Listed below are 9 crystals of space group C2/m that contain tellurium together with their mean nearest-neighbour distance, density and density of states near the Fermi level. These quantities were computed with PBEsol, and the calculations were run in GPAW. Unlike the other quantities, the mean atomic mass is determined by the formula alone and was not calculated.

| crystal | mean nearest-neighbour distance (Å) | mean atomic mass (u) | density (g/cm³) | DOS within 0.2 eV of the Fermi level (states/eV per atom) |
|---|---|---|---|---|
| Hg4Te2SeS | 2.838 | 146.07 | 9.940 | 0.53 |
| TaPt2Te2Se4 | 2.582 | 126.91 | 9.020 | 0.69 |
| NbPt2Te2Se4 | 2.580 | 117.13 | 8.464 | 0.75 |
| Rh3Te4 | 2.628 | 117.02 | 9.070 | 0.55 |
| NbTe2 | 2.727 | 116.04 | 7.686 | 0.40 |
| Cd4Te3Se | 2.881 | 113.93 | 7.372 | 0.42 |
| VPt2Te2Se4 | 2.544 | 112.47 | 8.564 | 0.56 |
| PtGe3Te2Se2 | 2.712 | 103.26 | 7.843 | 0.43 |
| Cd4TeSe2S | 2.755 | 95.91 | 7.005 | 0.16 |

As a rule, though with some deviations, the crystals whose mean nearest-neighbour distance is larger are those whose density of states near the Fermi level is lower. A counterexample is provided by Hg4Te2SeS and NbTe2. With a mean nearest-neighbour distance of 2.838 Å, Hg4Te2SeS exceeds the 2.727 Å of NbTe2 in this respect, yet its density of states near the Fermi level is higher: 0.53 states/eV per atom, as opposed to 0.40 states/eV per atom for NbTe2. A further exception is found for Cd4Te3Se and Cd4TeSe2S: Cd4Te3Se has the larger mean nearest-neighbour distance of the two (2.881 Å against 2.755 Å), yet its density of states near the Fermi level of 0.42 states/eV per atom is higher than that of Cd4TeSe2S (0.16 states/eV per atom). The series VPt2Te2Se4 2.544 Å, NbPt2Te2Se4 2.580 Å, TaPt2Te2Se4 2.582 Å, in which one element is exchanged for heavier members of its group, shows a mean nearest-neighbour distance that increases at each step. The mean nearest-neighbour distance ranges from 2.544 Å for VPt2Te2Se4 to 2.881 Å for Cd4Te3Se.